## Screening of crystals that contain cadmium by shear modulus and volume per atom

Using UPET 0.3.1 with PET-OMat-S+D3(BJ), we computed the shear modulus and volume per atom for a set of 8 crystals that contain cadmium, listed in the table that follows. Unlike the other columns, the mean atomic mass is taken straight from the formula.

| crystal | structure | mean atomic mass (u) | shear modulus (GPa) | volume per atom (Å³) |
|---|---|---|---|---|
| CdMoSiO6 | P312 | 37 | 58 | 11.393 |
| ZnGa4CdSe8 | C2 | 78 | 23 | 24.656 |
| CdO | zinc blende | 64 | 17 | 16.706 |
| Cd2HgS3 | P3m1 | 87 | 16 | 25.439 |
| Cd3HgSeS3 | P3m1 | 89 | 16 | 26.235 |
| Cd2TeS | I-42d | 96 | 13 | 29.594 |
| Cd4AsPCl2 | P1 | 78 | 8 | 28.270 |
| CdHg3I8 | P-42m | 144 | 6 | 40.164 |

Among these crystals, CdMoSiO6 has the highest shear modulus, at 58 GPa, while CdHg3I8 has the lowest shear modulus, at 6 GPa. Sorting the table by volume per atom shows that the shear modulus mostly goes the other way, so a larger volume per atom tends to go with a lower shear modulus. An exception to this trend shows up with ZnGa4CdSe8 and CdO. Although ZnGa4CdSe8 has the larger volume per atom of the two (24.656 Å³ against 16.706 Å³), its shear modulus is higher, at 23 GPa against 17 GPa.